### Crystals that contain germanium: density and mean nearest-neighbour distance

The following density and mean nearest-neighbour distance values were obtained from SevenNet 0.13.0 calculations with SevenNet-l3i5. The set comprised 9 crystals that contain germanium. Unlike the other columns, the mean atomic mass came directly from the composition.

| crystal | density (g/cm³) | mean nearest-neighbour distance (Å) | mean atomic mass (u) |
|---|---|---|---|
| SiGeSnO6 (P1) | 3.8 | 1.713 | 35 |
| Si3Ge4Sn2C (P3m1) | 4.6 | 2.355 | 62 |
| FeGe (P2_13) | 8.4 | 2.379 | 64 |
| NiIrGe (P4/nmm) | 13.3 | 2.380 | 108 |
| AlNi6Ge (P4/mmm) | 8.3 | 2.516 | 56 |
| ZrTiSiGe (Pm) | 5.8 | 2.589 | 60 |
| TiPtGe (half-Heusler) | 9.8 | 2.593 | 105 |
| PtGe2 (fluorite) | 10.3 | 2.616 | 113 |
| Ru6GePb (P-6m2) | 12.1 | 2.698 | 111 |

The upper end of the mean nearest-neighbour distance range was 2.698 Å, for Ru6GePb. The lower end was 1.713 Å, for SiGeSnO6. Crystals with a higher mean atomic mass generally had a larger mean nearest-neighbour distance as well. Against the tendency, Si3Ge4Sn2C shows a higher mean atomic mass than AlNi6Ge (62 u vs. 56 u), while its mean nearest-neighbour distance is smaller (2.355 Å vs. 2.516 Å).